**Band gap, ionisation energy and electron affinity across films that contain bromine**

Listed here are 6 films that contain bromine, each with its band gap, ionisation energy and electron affinity as calculated in GPAW 26.7.0 at the LDA level. Before these calculations, all structures were relaxed with PBEsol.

| crystal | crystal structure | film | band gap (eV) | ionisation energy (eV) | electron affinity (eV) |
|---|---|---|---|---|---|
| Li4BrCl3(010) | C2/m | 9.1 Å | 4.582 | 6.6 | 2.01 |
| Na3I2Br(11-20) | P-6m2 | 8.6 Å | 3.426 | 6.4 | 2.95 |
| Mg2BrCl3(11-20) | P-6m2 | 4.3 Å | 3.296 | 7.0 | 3.74 |
| Na4H2BrCl(11-20) | – | 7 Å, Br at the surface | 3.179 | 5.2 | 2.03 |
| LiSbBr2F2(100) | Pmn2_1 | 5.9 Å | 2.219 | 6.3 | 4.06 |
| LiCuBr2(100) | Pmn2_1 | 8.0 Å | 1.727 | 4.8 | 3.03 |

The ionisation energy and the band gap broadly move together here, with a higher ionisation energy typically paired with a larger band gap. The tendency does not hold for Mg2BrCl3(11-20) and Li4BrCl3(010). Although the ionisation energy of Mg2BrCl3(11-20) is higher (7.0 eV against 6.6 eV), its band gap is smaller than that of Li4BrCl3(010) (3.296 eV against 4.582 eV). Mg2BrCl3(11-20) shows the highest ionisation energy in this set, 7.0 eV, and LiCuBr2(100) the lowest, 4.8 eV.